Crystals of space group R-3m and their calculated densities of states near the Fermi level

What you see in the table are the densities of states near the Fermi level of 17 crystals of space group R-3m, calculated with TPSS using VASP. The geometry of each crystal comes from an earlier relaxation with r2SCAN. The mean atomic mass is just the formula's atomic masses averaged, so it is not an output of the calculations.

\begin{tabular}{lrr}
\hline
crystal & DOS within 0.2 eV of the Fermi level (states/eV per atom) & mean atomic mass (u) \\
\hline
Ti2CN & 0.328 & 30.4 \\
TiVN2 & 0.546 & 31.7 \\
Ti2SiN & 0.656 & 34.5 \\
Zr2V2C3N & 0.547 & 41.8 \\
HfVO4 & 0.491 & 48.9 \\
TaB2 & 0.106 & 67.5 \\
HfTiSi2 & 0.243 & 70.6 \\
HfVSi2 & 0.830 & 71.4 \\
ZrTaCN & 0.292 & 74.5 \\
HfNbSi2 & 0.561 & 81.9 \\
Zr2AlRh4Sb & 0.408 & 92.9 \\
NbMo & 0.878 & 94.4 \\
Cd4SnSe5 & 0.112 & 96.3 \\
HfTaSi2 & 0.534 & 103.9 \\
Cd2SbBr & 0.254 & 106.6 \\
Rh3Pb2S2 & 0.542 & 112.5 \\
Pt3Te4 & 0.328 & 156.5 \\
\hline
\end{tabular}

If you look for a relation between the density of states near the Fermi level and the mean atomic mass here, you won't find a clear one. The density of states near the Fermi level is highest for NbMo (0.878 states/eV per atom) and lowest for TaB2 (0.106 states/eV per atom). Zr2V2C3N (0.547 states/eV per atom) and Rh3Pb2S2 (0.542 states/eV per atom) are close in density of states near the Fermi level. In mean atomic mass they are clearly apart, at 41.8 u and 112.5 u.